Below are minimum direct gap and energy above the bulk of 11 sheets that contain antimony, calculated with r2SCAN+D3(BJ) using GPAW 26.7.0.

\begin{tabular}{lrrr}
\hline
crystal & form & minimum direct gap (eV) & energy above the bulk (J/m²) \\
\hline
GaSb3Te2SeS3 & 2 layers & 0.2 & 0.334 \\
Sb4Te4SeS & 2 layers & 0.5 & 0.380 \\
GaSb3Te2Se4 & 2 layers & 0.5 & 0.327 \\
Sb4Te2Se3S & 2 layers & 0.5 & 0.373 \\
Bi3SbTe6 & 2 layers & 0.8 & 0.316 \\
In2Bi2Sb2Te9 & single layer & 0.8 & 0.309 \\
InBi2SbTe6 & single layer & 1.1 & 0.318 \\
BiSbSe3 & single layer & 1.3 & 0.320 \\
ScSb3Te2Se4 & single layer & 1.3 & 0.361 \\
BiSbI6 & 3 layers & 2.3 & 0.176 \\
YSbI6 & 2 layers & 2.9 & 0.177 \\
\hline
\end{tabular}

The minimum direct gap ranges from 0.2 eV for GaSb3Te2SeS3 to 2.9 eV for YSbI6. Crystals with a higher energy above the bulk mostly have a smaller minimum direct gap. An exception: BiSbSe3 has a higher energy above the bulk than In2Bi2Sb2Te9 (0.320 J/m², 0.309 J/m²), and still its minimum direct gap is larger (1.3 eV, 0.8 eV). The 8 crystals that contain tellurium have a mean minimum direct gap of 0.7 eV, the others 2.2 eV.